Table of formation energy, mean nearest-neighbour distance and density for crystals of space group Imma that contain cobalt

Calculations with SevenNet-0 in SevenNet yield the formation energy, mean nearest-neighbour distance and density of 7 crystals of space group Imma that contain cobalt, which the table collects.

```
crystal   formation energy (eV/atom)  mean nearest-neighbour distance (Å)  density (g/cm³)
CoCu2S4                       −0.211                                 2.26             4.65
CoNiSi4                       −0.438                                 2.32             4.86
TiMnCo                        −0.323                                 2.45             7.25
ScMnCo                        −0.308                                 2.54             6.40
HfMnCo                        −0.323                                 2.54            11.55
MnCoNiPt                      −0.136                                 2.59            12.22
MnCo2Sn3                      −0.101                                 2.63             8.13
```

As a tendency, the density is higher in those crystals whose mean nearest-neighbour distance is larger. The tendency does not hold for ScMnCo and TiMnCo. Although ScMnCo has a larger mean nearest-neighbour distance (2.54 Å, compared with 2.45 Å), its density is lower: 6.40 g/cm³ against 7.25 g/cm³. With 12.22 g/cm³, MnCoNiPt has the highest density of all, while the density of CoCu2S4, 4.65 g/cm³, is the lowest in the table.